Table of band gap and electron affinity for films that contain aluminium

For 19 films that contain aluminium I ran PBEsol calculations in Quantum ESPRESSO to get the band gap and electron affinity. The values are in the table.

| crystal | crystal structure | film | band gap (eV) | electron affinity (eV) |
|---|---|---|---|---|
| Al2Ga2P3Cl3(100) | C2 | 20.5 Å | 1.15 | 4.445 |
| AlGa3As2P2(11-20) | R3m | 5.9 Å | 0.24 | 5.053 |
| YAl2N3(110) | Cmc2_1 | 15.0 Å | 2.15 | 1.639 |
| AlGaIn3As5(11-20) | R3m | 6.3 Å | 0.35 | 4.695 |
| Sc2AlIn2N5(010) | Imm2 | 9.1 Å | 1.10 | 3.136 |
| ScAl2InN4(110) | Imma | 10.8 Å | 1.48 | 2.890 |
| Al2B3As5(11-20) | R3m | 3.6 Å | 1.48 | 4.041 |
| Al5AsP2N2(11-20) | R3m | 3.6 Å | 1.83 | 3.655 |
| Al2GaAsP2(11-20) | P3m1 | 5.9 Å | 0.33 | 5.156 |
| Al2BN3(10-10) | – | 8 Å, B at the surface | 3.30 | 3.207 |
| Al2AsP(110) | Pmn2_1 | 3.4 Å | 2.58 | 3.192 |
| Al2B3P5(010) | Cm | 3.4 Å | 1.48 | 4.211 |
| AlGa4AsP4(100) | Imm2 | 7.8 Å | 1.07 | 4.250 |
| AlIn2Sb3(100) | I-4m2 | 9.1 Å | 0.69 | 3.958 |
| AlGaInSb3(11-20) | P3m1 | 4.4 Å | 1.13 | 3.818 |
| ScAlN2(110) | P4/mmm | 6.4 Å | 1.31 | 2.336 |
| AlIn2P3(100) | Imm2 | 8.1 Å | 1.34 | 4.090 |
| Al4SbAs3(10-10) | – | 14 Å, Sb at the surface | 0.65 | 3.839 |
| AlGaB2N4(010) | Cm | 5.7 Å | 2.49 | 2.925 |

The electron affinity of Al2GaAsP2(11-20), 5.156 eV, is the largest electron affinity here, while that of YAl2N3(110), 1.639 eV, is the smallest electron affinity. As a rough rule, a larger band gap comes with a smaller electron affinity in these crystals. I note Al2B3As5(11-20) as an exception. Against Sc2AlIn2N5(010), it has the larger band gap (1.48 eV against 1.10 eV), while its electron affinity is larger (4.041 eV against 3.136 eV). The 7 crystals that contain nitrogen have a mean electron affinity of 2.827 eV, the others one of 4.229 eV.